Arsenic vacancies in crystals that contain arsenic: calculated defect formation energy and density of states near the Fermi level

Below are defect formation energy and density of states near the Fermi level of 9 arsenic vacancies in crystals that contain arsenic. They come from PBE calculations run in GPAW.

```
crystal     crystal structure                                                                              defect  defect formation energy (eV)  DOS within 0.4 eV of the Fermi level (states/eV per atom)
Nb2AsP                     Cm                                          As vacancy (site 2 of 3), cell of 35 atoms                         3.690                                                       0.41
Na2Re2AsP                P4mm                 As vacancy, +3% biaxial strain in the (001) plane, cell of 23 atoms                         3.156                                                       0.60
InMo6As                  Pm-3                                                        As vacancy, cell of 31 atoms                         2.983                                                       0.57
BaTi2As2O              P4/mmm                                                        As vacancy, cell of 23 atoms                         2.525                                                       0.68
Ga3Sb2As                 P3m1                                                        As vacancy, cell of 23 atoms                         2.452                                                       0.17
In2BAs3                  P3m1  As vacancy (next to 1 B), +3% biaxial strain in the (0001) plane, cell of 23 atoms                         1.970                                                       0.21
NiAs2                    Pa-3                                                        As vacancy, cell of 23 atoms                         1.947                                                       0.38
SrNi2As2               I4/mmm                                                        As vacancy, cell of 24 atoms                         1.745                                                       0.60
CoNiSi2As2                R3m                          As vacancy (next to 3 Co, 1 Ni and 6 Si), cell of 23 atoms                         1.098                                                       0.49
```

The highest defect formation energy belongs to the As vacancy in Nb2AsP. The lowest belongs to the As vacancy in CoNiSi2As2. Knowing the defect formation energy of a crystal here says little about its density of states near the Fermi level. The mean defect formation energy is 1.597 eV among the 3 crystals that contain nickel. It is 2.796 eV among the others. The defects are neutral. Their energies are for atoms exchanged with the pure elements.